Calculated shear modulus, Poisson's ratio and Debye temperature for crystals that contain copper

This table gives computed shear modulus, Poisson's ratio and Debye temperature for 13 crystals that contain copper. The calculations used MACE-MPA-0+D3(BJ) as implemented in MACE.

```
crystal       structure  shear modulus (GPa)  Poisson's ratio  elastic Debye temperature (K)
Cu3AgO2            R-3m                    5           0.4704                         129.26
Cu2HgSiTe4        I-42m                   19           0.3417                         187.88
In2CuAuO4          C2/m                   33           0.3610                         281.60
GaIn3Cu4O8         C2/m                   36           0.3670                         341.60
Sc2InCu3O6         C2/m                   37           0.3726                         383.35
AlIn2Cu3O6         C2/m                   44           0.3538                         391.79
AlInCu2O4          Pnnm                   52           0.3441                         438.66
Al2GaInCu4O8       P2/m                   56           0.3372                         466.26
ScAlCu2O4          C2/m                   59           0.3321                         519.31
YAl2Cu3O6          C2/m                   62           0.3183                         511.71
AlGaCu2O4          Pnnm                   63           0.3266                         507.62
AlGaCu2O4          C2/m                   63           0.3251                         509.20
AlGaCu2O4          R-3m                   65           0.3223                         517.16
```

We observe an inverse trend between the shear modulus and the Poisson's ratio. Exceptions may occur. Compare Sc2InCu3O6 with Cu2HgSiTe4. The shear modulus is higher for Sc2InCu3O6 (37 GPa against 19 GPa). The Poisson's ratio is higher for Sc2InCu3O6 (0.3726 against 0.3417). Cu3AgO2 has the highest Poisson's ratio in the table, at 0.4704. YAl2Cu3O6 has the lowest, at 0.3183.